For 7 silicon vacancies in crystals that contain silicon, we calculated the density of states near the Fermi level and maximum shift of a host atom with r2SCAN, using VASP. The results are collected in the table that follows.

| crystal | crystal structure | defect | DOS within 0.4 eV of the Fermi level (states/eV per atom) | max. shift of a host atom (Å) |
|---|---|---|---|---|
| ZrTi3Si8 | Amm2 | Si vacancy (next to 6 Si, 4 Ti and 2 Zr), cell of 35 atoms | 0.29 | 0.219 |
| Si3C | R-3m | Si vacancy (next to 1 C), cell of 31 atoms | 0.16 | 0.456 |
| SrAg2Si2 | I4/mmm | Si vacancy, cell of 24 atoms | 0.33 | 0.148 |
| LaNi2Si | R-3m | Si vacancy, cell of 31 atoms | 0.70 | 0.040 |
| W3MoSi7Ge | Pm | Si vacancy (site 6 of 7), cell of 23 atoms | 0.36 | 0.112 |
| TiSi | Pnma | Si vacancy, cell of 31 atoms | 0.52 | 0.122 |
| Ti3IrSi4 | Pm | Si vacancy (site 2 of 4), cell of 31 atoms | 0.53 | 0.157 |

Of all the crystals in the table, the Si vacancy in LaNi2Si has the highest density of states near the Fermi level, at 0.70 states/eV per atom, and the Si vacancy in Si3C has the lowest, at 0.16 states/eV per atom. On the whole, the maximum shift of a host atom and the density of states near the Fermi level move in opposite directions: where the maximum shift of a host atom is larger, the density of states near the Fermi level is usually lower. One exception is the Si vacancy in Ti3IrSi4. Its maximum shift of a host atom of 0.157 Å is larger than the 0.112 Å of the Si vacancy in W3MoSi7Ge, but its density of states near the Fermi level, at 0.53 states/eV per atom, is higher than that of the Si vacancy in W3MoSi7Ge, at 0.36 states/eV per atom.